### Crystals of space group P4/mmm: degree of spin polarisation near the Fermi level and volume per atom from calculation

The table lists the calculated degree of spin polarisation near the Fermi level and volume per atom of 7 crystals of space group P4/mmm, obtained at the PBEsol level with Quantum ESPRESSO 7.5. The mean atomic mass in the table was not a result of the calculations. It followed directly from the chemical formula.

```
crystal    degree of spin polarisation (%)  volume per atom (Å³)  mean atomic mass (u)
Mn3NiAs                                 49                 16.86                 59.69
Mn2GaRh                                 27                 13.49                 70.63
Mn2CoAu                                 21                 13.51                 91.44
Al2CoRh                                 15                 12.28                 53.95
TaCrN2                                   7                  9.67                 65.24
SrMnCO2                                  3                 11.31                 37.31
BaRu2PbO6                                1                 12.41                 64.27
```

The highest degree of spin polarisation near the Fermi level belonged to Mn3NiAs (49 %), the lowest to BaRu2PbO6 (1 %). Crystals with a larger volume per atom mostly had a higher degree of spin polarisation near the Fermi level as well. A counterexample came from BaRu2PbO6 and TaCrN2: with 12.41 Å³ the volume per atom of BaRu2PbO6 was larger than the 9.67 Å³ of TaCrN2, but its degree of spin polarisation near the Fermi level of 1 % was lower than 7 %. Averaged over the 4 crystals that contain manganese, the degree of spin polarisation near the Fermi level came to 25 %. For the others it was 8 %.